For 12 crystals of space group P-4m2, the table gives the volume per atom, formation energy and band gap as calculated with PW91 in SIESTA. The mean atomic mass is not a calculated result. It follows from the formula.

| crystal | mean atomic mass (u) | volume per atom (Å³) | formation energy (eV/atom) | band gap (eV) |
|---|---|---|---|---|
| Cs2Pb2Br3Cl3 | 102.63 | 41.02 | −1.612 | 1.99 |
| Cs2Sn2Br3Cl3 | 84.93 | 38.99 | −1.539 | 0.88 |
| Cs2Ge2Br3Cl3 | 75.71 | 33.56 | −1.426 | 0.91 |
| In2AsP | 83.88 | 28.44 | −0.254 | 0.00 |
| Zn2HgSn3P6 | 72.78 | 24.63 | −0.122 | 0.00 |
| Si3Sn | 50.74 | 24.32 | 0.123 | 0.27 |
| ZrTiSi2O8 | 26.94 | 22.42 | −2.916 | 4.03 |
| Ti2Pt2SiGe | 97.77 | 17.59 | −0.896 | 0.84 |
| YGaN2 | 46.66 | 15.12 | −1.029 | 0.38 |
| B2SbN | 39.35 | 12.29 | 0.521 | 0.00 |
| HfSnO4 | 60.20 | 11.80 | −2.480 | 1.46 |
| B2PN | 16.65 | 8.88 | −0.450 | 0.56 |

In most cases, a crystal whose mean atomic mass is higher also has a larger volume per atom. Compare HfSnO4 with ZrTiSi2O8: the mean atomic mass is 60.20 u and 26.94 u, so HfSnO4 has the higher mean atomic mass. The volume per atom of HfSnO4 (11.80 Å³) is nevertheless smaller than that of ZrTiSi2O8 (22.42 Å³). The values Cs2Ge2Br3Cl3 33.56 Å³, Cs2Sn2Br3Cl3 38.99 Å³, Cs2Pb2Br3Cl3 41.02 Å³ show the volume per atom rising at every step down the group. For the 3 crystals that contain chlorine, the volume per atom averages 37.86 Å³, compared with 18.39 Å³ for all others. Band gaps calculated with PW91 are usually smaller than measured ones.